### Minimum direct gap and elastic constant C33 of crystals that contain arsenic

Listed here are 9 crystals that contain arsenic together with their minimum direct gap and elastic constant C33, which were obtained from AM05 calculations in SIESTA 5.4.2. Unlike the other columns, the mean atomic mass comes from the formula alone, not from the calculations.

| crystal | structure | minimum direct gap (eV) | mean atomic mass (u) | C33 (GPa) |
|---|---|---|---|---|
| AlGaIn2As4 | P-42m | 0.247 | 78.3 | 91.30 |
| AlGaInAs3 | P3m1 | 0.261 | 72.7 | 129.54 |
| AlGaSbAs | P3m1 | 0.373 | 73.3 | 127.20 |
| GaAlAs2 | P-4m2 | 1.131 | 61.6 | 108.48 |
| CsMg4As2P | P4/mmm | 1.425 | 51.4 | 41.40 |
| Al4AsP3 | P-4m2 | 1.436 | 34.5 | 119.82 |
| RbMg4As2P | P4/mmm | 1.448 | 45.4 | 38.98 |
| As2O3 | P-3m1 | 1.524 | 39.6 | 170.90 |
| BAsO4 | I-4 | 4.718 | 25.0 | 103.81 |

Across the table, the elastic constant C33 ranges from 38.98 GPa for RbMg4As2P to 170.90 GPa for As2O3. For these entries, knowing the minimum direct gap does not allow the elastic constant C33 to be judged in any clear way. Despite nearly equal minimum direct gap (1.425 eV for CsMg4As2P, 1.436 eV for Al4AsP3), these two crystals differ clearly in elastic constant C33 (41.40 GPa and 119.82 GPa). A mean elastic constant C33 of 66.73 GPa is found for the 3 entries that contain phosphorus, while the remaining entries give 121.87 GPa.